Crystals of three elements: calculated density and band gap

We report the density and band gap of 8 crystals of three elements, calculated at the SCAN level with VASP 6.6.1.

\begin{tabular}{lrr}
\hline
crystal & density (g/cm³) & band gap (eV) \\
\hline
SrFe2As2 (I4/mmm) & 6.56 & 0.00 \\
FeRuSi4 (P4/mmm) & 5.66 & 0.00 \\
TiMoSi2 (P-6m2) & 5.63 & 0.00 \\
GaInSb2 (P-4m2) & 5.62 & 0.00 \\
GaB3P4 (P-43m) & 3.46 & 0.71 \\
GaAlP2 (P3m1) & 3.24 & 1.78 \\
Al3Ga2P5 (I-4m2) & 3.06 & 1.85 \\
MgCO3 (R-3c) & 3.06 & 5.76 \\
\hline
\end{tabular}

A larger band gap is, for the most part, accompanied by a lower density.